**Volume per atom, maximum atomic spin moment and formation energy in a set of crystals that contain oxygen**

We calculated the volume per atom, maximum atomic spin moment and formation energy of 17 crystals that contain oxygen with PBE+U in VASP, and the table collects the results.

| crystal | structure | volume per atom (Å³) | max. spin moment of an atom (μB) | formation energy (eV/atom) |
|---|---|---|---|---|
| Li4NbNi3O8 | R-3m | 9.4 | 1.67 | -2.011 |
| Li3Fe2SnO6 | P-1 | 10.0 | 4.02 | -1.976 |
| Ti9MnO20 | C2/m | 10.6 | 3.08 | -3.299 |
| Li4Sc3Mn3O12 | F222 | 10.7 | 3.68 | -2.704 |
| V3Mn4HgO12 | R-3 | 10.9 | 4.53 | -2.045 |
| MgMn7Cr4O16 | C2 | 11.4 | 4.58 | -2.257 |
| Mg2V2CoO8 | Cmce | 11.5 | 2.70 | -2.486 |
| CaLaV2O6 | P2_1 | 11.9 | 1.62 | -3.104 |
| Gd2AgRuO6 | P2_1/c | 13.4 | 6.84 | -2.478 |
| Ti3Mn2Pb5O15 | Pmm2 | 13.5 | 3.24 | -2.280 |
| VTlGe2O6 | C2/c | 13.6 | 1.89 | -2.009 |
| Rb2Li3MnO4 | Ibam | 14.5 | 3.71 | -1.916 |
| SrV3O7 | Pmmn | 14.7 | 1.07 | -2.710 |
| CdCo2O3 | P2_1/m | 15.3 | 2.63 | -1.232 |
| VAgOF4 | P2_1/c | 15.5 | 0.00 | -2.376 |
| GdOF | Fddd | 15.6 | 6.84 | -4.123 |
| Cs4Rb2Cr2O7 | P2_1/c | 23.4 | 1.95 | -1.879 |

Knowing the maximum atomic spin moment of a crystal in this table says little about its volume per atom. The largest volume per atom belongs to Cs4Rb2Cr2O7, at 23.4 Å³. The smallest belongs to Li4NbNi3O8, at 9.4 Å³.